### Calculated density of states near the Fermi level and work function of films with (11-20) faces

Calculations with PBEsol in VASP 6.6.1 gave the density of states near the Fermi level and work function shown here for 8 films with (11-20) faces. The calculations used structures previously relaxed with PBE.

```
crystal	crystal structure	film	DOS within 0.2 eV of the Fermi level (states/eV per atom)	work function (eV)
Rh(11-20)	hcp	6.8 Å	2.0	4.68
VN(11-20)	WC type	5.5 Å	0.8	4.14
PtTe(11-20)	R-3m	7.9 Å	0.5	4.86
CoPtSi4(11-20)	R-3m	5.9 Å	0.5	4.95
MoN(11-20)	WC type	5.7 Å	0.5	4.43
Hf5Nb3V2C10(11-20)	–	8 Å, V at the surface	0.3	3.91
Mg2Sn2As3(11-20)	R3m	10.1 Å	0.2	4.25
SiGe2C(11-20)	P3m1	3.6 Å	0.1	4.45
```

Hf5Nb3V2C10(11-20) has the smallest work function in the table, at 3.91 eV. The largest work function, 4.95 eV, is found for CoPtSi4(11-20). A relation between density of states near the Fermi level and work function cannot be made out from these values.